Calculated density and volume per atom for crystals of four elements

We ran PET-OMat-S+D3(BJ) calculations in UPET 0.3.1 for 10 crystals of four elements. The table shows the resulting density and volume per atom. The column with mean atomic mass is not a result of the calculations. It follows directly from the formula.

| crystal | structure | density (g/cm³) | mean atomic mass (u) | volume per atom (Å³) |
|---|---|---|---|---|
| PtSnSe3S | Pm | 7.4 | 97.13 | 21.77 |
| Ga2In6SbAs7 | Amm2 | 5.5 | 92.16 | 27.86 |
| W3MoSe4S4 | Cm | 8.1 | 90.97 | 18.74 |
| TaCu3Se3S | R3m | 6.3 | 80.07 | 21.06 |
| Cs2LaAgCl6 | Fm-3m | 3.7 | 72.53 | 32.68 |
| LuTa2InO8 | P2 | 8.7 | 64.97 | 12.38 |
| SrZrBr2O2 | P4mm | 5.1 | 61.77 | 20.19 |
| YAlIn2N4 | I-4 | 5.7 | 50.19 | 14.73 |
| Al3AsPN | P3m1 | 3.2 | 33.47 | 17.37 |
| CuH4Cl2O2 | Pmna | 2.7 | 18.94 | 11.81 |

Of all crystals in the table, Cs2LaAgCl6 has the largest volume per atom (32.68 Å³). CuH4Cl2O2 has the smallest volume per atom (11.81 Å³). Compare the mean atomic mass and volume per atom columns. Mostly, where the mean atomic mass is higher, the volume per atom is larger too. The trend is not strict. For PtSnSe3S the mean atomic mass is 97.13 u, for Cs2LaAgCl6 it is 72.53 u. So PtSnSe3S has the higher mean atomic mass. But the volume per atom of PtSnSe3S (21.77 Å³) is smaller than that of Cs2LaAgCl6 (32.68 Å³). Group the crystals by whether they contain oxygen. The 3 that do have a mean volume per atom of 14.79 Å³. Those that do not have a mean of 22.03 Å³. Ga2In6SbAs7 and W3MoSe4S4 have almost the same mean atomic mass, 92.16 u and 90.97 u. Their volume per atom differs clearly: 27.86 Å³ for Ga2In6SbAs7, 18.74 Å³ for W3MoSe4S4.